**A comparison of density of states near the Fermi level and surface energy across films with (110) faces**

For 20 films with (110) faces, the density of states near the Fermi level and surface energy were calculated with LDA, using CP2K, and the results are collected in the following table.

| crystal | crystal structure | film | DOS within 0.2 eV of the Fermi level (states/eV per atom) | surface energy (J/m²) |
|---|---|---|---|---|
| LaB6(110) | Pm-3m | 8.8 Å | 0.290 | 3.179 |
| ZrN(110) | rock salt | 11.4 Å | 0.397 | 3.132 |
| CoNiMo2(110) | Pmmm | 4.3 Å | 1.263 | 2.961 |
| MoSi2(110) | I4/mmm | 9.1 Å | 0.418 | 2.579 |
| Ti2AlMo(110) | Heusler | 4.4 Å | 1.546 | 2.459 |
| TiVSi4(110) | F222 | 4.0 Å | 0.633 | 2.214 |
| CoSi2(110) | fluorite | 5.6 Å | 0.486 | 2.072 |
| TiAg(110) | P4/nmm | 6.1 Å | 1.216 | 1.976 |
| AlNi(110) | CsCl type | 10.1 Å | 0.473 | 1.952 |
| CoNiSi4(110) | I4_1/amd | 3.8 Å | 0.501 | 1.888 |
| ZnCo2Ge(110) | Heusler | 4.0 Å | 1.432 | 1.838 |
| V2CN(110) | P4/mmm | 10.3 Å | 0.655 | 1.599 |
| NiSn(110) | Pnma | 9.6 Å | 0.507 | 1.577 |
| TiAl4(110) | C2/m | 9.0 Å | 0.636 | 1.502 |
| MgNi(110) | CsCl type | 6.4 Å | 0.499 | 1.489 |
| YAl(110) | CsCl type | 15.1 Å | 0.483 | 1.364 |
| NiSi(110) | Pmmn | 6.6 Å | 0.301 | 1.317 |
| Si2Sn(110) | I4_1/amd | 5.2 Å | 0.555 | 1.149 |
| MgIn(110) | P4/mmm | 13.9 Å | 0.451 | 0.691 |
| AlSb(110) | Cmcm | 16.7 Å | 0.396 | 0.514 |

Within this set, the highest density of states near the Fermi level belongs to Ti2AlMo(110) (1.546 states/eV per atom), while the lowest density of states near the Fermi level is found for LaB6(110) (0.290 states/eV per atom). The table offers no clear connection between the surface energy of a crystal and its density of states near the Fermi level.